Calculated values of ionisation energy, electron affinity and minimum direct gap are given for 9 films that contain oxygen. All calculations were carried out in VASP 6.6.1 at the MS2 level. These calculations were performed on structures that had already been relaxed at the r2SCAN level.

| crystal | crystal structure | film | ionisation energy (eV) | electron affinity (eV) | minimum direct gap (eV) |
|---|---|---|---|---|---|
| NaMoO3F(010) | P2_1/m | 3.7 Å | 8.2 | 4.183 | 4.02 |
| TaVO5(010) | P2_1/m | 9.3 Å | 6.5 | 5.121 | 1.40 |
| Ca2PbO4(010) | Pbam | 9.7 Å | 5.1 | 3.279 | 2.07 |
| NaNO2(010) | Imm2 | 8.1 Å | 6.5 | 4.285 | 2.30 |
| BiPO4(100) | Cmcm | 10.5 Å | 7.5 | 4.067 | 3.54 |
| SiO2(100) | P4_12_12 | 10.1 Å | 6.9 | 4.102 | 2.76 |
| YAsO4(110) | I4_1/amd | 10.0 Å | 7.8 | 3.756 | 4.01 |
| HfO2(001) | Pbca | 5.0 Å | 7.5 | 3.995 | 3.52 |
| SiGeO4(010) | Cmmm | 12.3 Å | 8.0 | 5.191 | 2.82 |

The electron affinity ranges from 3.279 eV for Ca2PbO4(010) to 5.191 eV for SiGeO4(010). In this table, the electron affinity does not follow the minimum direct gap in any clear way.